**Calculated Young's modulus, Poisson's ratio and mean nearest-neighbour distance for crystals that contain oxygen**

The table lists the Young's modulus, Poisson's ratio and mean nearest-neighbour distance of 8 crystals that contain oxygen. I calculated all values with PBEsol in GPAW.

| crystal | Young's modulus (GPa) | Poisson's ratio | mean nearest-neighbour distance (Å) |
|---|---|---|---|
| Ti2N2O (I4/mmm) | 118.4 | 0.3904 | 1.882 |
| ZnSiO3 (R-3c) | 114.0 | 0.3499 | 1.702 |
| SnSiO4 (I-4m2) | 191.7 | 0.3302 | 1.838 |
| ZrO2 (rutile) | 249.8 | 0.3021 | 2.093 |
| MoO3 (ReO3 type) | 294.2 | 0.2759 | 1.892 |
| SrTiO3 (cubic perovskite) | 290.9 | 0.2397 | 2.111 |
| KTaO3 (cubic perovskite) | 317.9 | 0.2382 | 2.161 |
| RbBiO3 (cubic perovskite) | 176.4 | 0.1899 | 2.300 |

The mean nearest-neighbour distance is largest for RbBiO3 (2.300 Å) and smallest for ZnSiO3 (1.702 Å). Where the mean nearest-neighbour distance is larger, the Poisson's ratio is mostly lower. Ti2N2O does not follow this: its mean nearest-neighbour distance is larger than that of ZnSiO3 (1.882 Å against 1.702 Å), yet its Poisson's ratio is higher (0.3904 against 0.3499). Although Ti2N2O and MoO3 match closely in mean nearest-neighbour distance (1.882 Å against 1.892 Å), their Poisson's ratio is clearly different (0.3904 against 0.2759).